# Volume per atom, width of the top valence band, c/a ratio and band gap in a set of crystals that contain gallium

The table below lists the volume per atom, width of the top valence band, c/a ratio and band gap of 8 crystals that contain gallium, all calculated with PBEsol in the unnamed plane-wave code.

| crystal | structure | volume per atom (Å³) | top valence band width (eV) | c/a | band gap (eV) |
|---|---|---|---|---|---|
| GaN | P4_2/mnm | 11.9 | 1.9 | 0.582 | 1.9 |
| CdGa2Te4 | I-4 | 31.4 | 1.1 | 1.931 | 1.1 |
| GaAgSe2 | chalcopyrite | 24.3 | 1.0 | 1.877 | 0.2 |
| LaGaO3 | R-3c | 11.7 | 0.7 | 2.404 | 3.7 |
| GaCuSe2 | chalcopyrite | 21.5 | 1.0 | 1.988 | 0.1 |
| AgGaS2 | chalcopyrite | 21.0 | 0.9 | 1.858 | 0.9 |
| Ga2O3 | corundum | 9.7 | 0.5 | 2.690 | 2.7 |
| Zn3InGaO6 | R3m | 11.8 | 0.6 | 12.577 | 1.0 |

Most of the time, the crystals whose width of the top valence band is larger are also the ones whose volume per atom is larger. One case that goes against this is GaN compared with GaAgSe2. With a width of the top valence band of 1.9 eV against 1.0 eV, GaN has the larger width of the top valence band, but its volume per atom of 11.9 Å³ is smaller than the 24.3 Å³ of GaAgSe2. Of all the crystals in the table, CdGa2Te4 has the largest volume per atom (31.4 Å³) and Ga2O3 the smallest (9.7 Å³). For the 3 crystals in the table that contain oxygen, the mean volume per atom comes to 11.1 Å³. For all the others it is 22.0 Å³.